# Crystals that contain nitrogen: density of states near the Fermi level and Fermi velocity

For 11 crystals that contain nitrogen, the density of states near the Fermi level and Fermi velocity were calculated with r2SCAN using the unnamed code, and the results are given below. Unlike the other columns, the mean atomic mass follows directly from each formula.

| crystal | mean atomic mass (u) | DOS within 0.2 eV of the Fermi level (states/eV per atom) | mean Fermi velocity (×10⁵ m/s) |
|---|---|---|---|
| VMoN2 (P-3m1) | 43.73 | 0.476 | 4.9 |
| WMoN2 (Imm2) | 76.95 | 0.511 | 6.0 |
| ZrHfCN (P4/mmm) | 73.93 | 0.222 | 9.0 |
| HfTiN2 (P4/mmm) | 63.59 | 0.400 | 7.5 |
| TiNbCN (Pmm2) | 41.70 | 0.648 | 2.8 |
| HfCuN2 (P3m1) | 67.51 | 0.877 | 2.5 |
| ZrNbN2 (P4/mmm) | 53.04 | 0.440 | 8.4 |
| Cr2CN (P4/mmm) | 32.50 | 0.385 | 2.8 |
| WMoN (R3m) | 97.93 | 0.524 | 4.0 |
| TiTaCN (P4/mmm) | 63.71 | 0.334 | 8.2 |
| MoN (zinc blende) | 54.98 | 1.052 | 3.8 |

- The density of states near the Fermi level and the Fermi velocity tend to move in opposite directions: a higher density of states near the Fermi level usually goes with a lower Fermi velocity.
- Compare WMoN2 and Cr2CN: the density of states near the Fermi level is 0.511 states/eV per atom for WMoN2 and 0.385 states/eV per atom for Cr2CN, while the Fermi velocity is 6.0 ×10⁵ m/s and 2.8 ×10⁵ m/s. So the crystal with the higher density of states near the Fermi level here has the higher Fermi velocity.
- ZrHfCN has the highest Fermi velocity, 9.0 ×10⁵ m/s, while HfCuN2 has the lowest, 2.5 ×10⁵ m/s.